Results for crystals of three elements: band gaps

For this report I calculated the band gaps of 7 crystals of three elements with GLLB-SC, using GPAW 26.7.0, and the results are collected in the table. The atomic positions and cell shapes come from a relaxation that I had done before with PBEsol. I added the mean atomic mass for comparison. It is taken from the formula and is not an output of the calculations.

| crystal | structure | band gap (eV) | mean atomic mass (u) |
|---|---|---|---|
| SnPb4Te5 | C2/m | 1.0 | 158.55 |
| BaSb2O6 | P-31m | 5.7 | 52.98 |
| KHS | P2_1/m | 6.7 | 24.06 |
| AlIn3P4 | P-43m | 2.4 | 61.92 |
| ZrHfO4 | Pmmn | 7.4 | 55.62 |
| TiGe2O6 | C222 | 6.8 | 32.12 |
| Ag2HgI4 | I-4 | 2.2 | 131.99 |

The mean atomic mass and the band gap mostly move in opposite directions: when the mean atomic mass is higher, the band gap is usually smaller. I noticed at least one case that does not fit. With 55.62 u, the mean atomic mass of ZrHfO4 is higher than the 24.06 u of KHS, but the band gap of ZrHfO4 is larger, at 7.4 eV against 6.7 eV. At the top of the range for band gap is ZrHfO4 with 7.4 eV, and at the bottom is SnPb4Te5 with 1.0 eV.